### Mean nearest-neighbour distance, transverse speed of sound and Poisson's ratio of crystals that contain scandium

For 6 crystals that contain scandium, the mean nearest-neighbour distance, transverse speed of sound and Poisson's ratio were calculated with SevenNet-l3i5+D3(BJ). The calculations were run in SevenNet, and the results are collected in the table.

```
crystal            mean nearest-neighbour distance (Å)  transverse speed of sound (km/s)  Poisson's ratio
LaYScAlO6 (R3)                                   2.026                              3.53           0.3072
ScGaIn2O6 (R3)                                   2.042                              3.31           0.3267
ScNbPb2O6 (Amm2)                                 2.053                              2.39           0.3168
Sc3SbO6 (R3)                                     2.094                              3.39           0.3053
GdYSc2O6 (Pmn2_1)                                2.124                              3.62           0.3004
LaY2ScO6 (R3)                                    2.178                              3.32           0.3063
```

For GdYSc2O6, a transverse speed of sound of 3.62 km/s is calculated, which is the highest in the table. The lowest transverse speed of sound is that of ScNbPb2O6, 2.39 km/s. In general, the transverse speed of sound is lower where the Poisson's ratio is higher. LaYScAlO6 and Sc3SbO6 go against this. Although the Poisson's ratio of LaYScAlO6 (0.3072) is higher than that of Sc3SbO6 (0.3053), a higher transverse speed of sound is obtained for LaYScAlO6: 3.53 km/s against 3.39 km/s. A mean transverse speed of sound of 3.49 km/s is found for the 3 crystals that contain yttrium, compared with 3.03 km/s for the rest.